This table holds calculated values of the density and volume per atom for 10 crystals that contain silver. The calculations were done in VASP at the LDA level. We should keep in mind that the mean atomic mass comes from the formula alone, not from the calculations.

```
crystal   structure  mean atomic mass (u)  density (g/cm³)  volume per atom (Å³)
Ti3Ag    Cu3Au type                  62.9              6.6                 15.93
AgCl       P6_3/mmc                  71.7              5.2                 22.76
Zn3Ag         P-6m2                  76.0              8.9                 14.15
LiAg3    Cu3Au type                  82.6              9.0                 15.21
ZnAg         P4/mmm                  86.6              9.8                 14.71
AgAs           Pmma                  91.4              8.7                 17.42
Sr3Ag    Cu3Au type                  92.7              4.3                 36.19
AgBr      rock salt                  93.9              7.2                 21.79
AgAu         P4/mmm                 152.4             15.5                 16.30
AgPt3         Fm-3m                 173.3             19.0                 15.14
```

There is a general tendency for the density to be lower in crystals whose volume per atom is larger. Not every pair follows this. Although AgAu has a larger volume per atom than Zn3Ag (16.30 Å³ against 14.15 Å³), its density is higher (15.5 g/cm³ against 8.9 g/cm³). At first sight it may seem odd that AgAu is denser than Zn3Ag although it has the larger volume per atom. The explanation is that its atoms are heavier on average, with a mean atomic mass of 152.4 u against 76.0 u. Since density is mean atomic mass divided by volume per atom, this is the whole reason. LiAg3 and AgPt3 have nearly the same volume per atom (15.21 Å³ and 15.14 Å³), yet their values of density differ clearly: 9.0 g/cm³ against 19.0 g/cm³. Sr3Ag has the largest volume per atom of the table, 36.19 Å³. At the other end is Zn3Ag, with 14.15 Å³.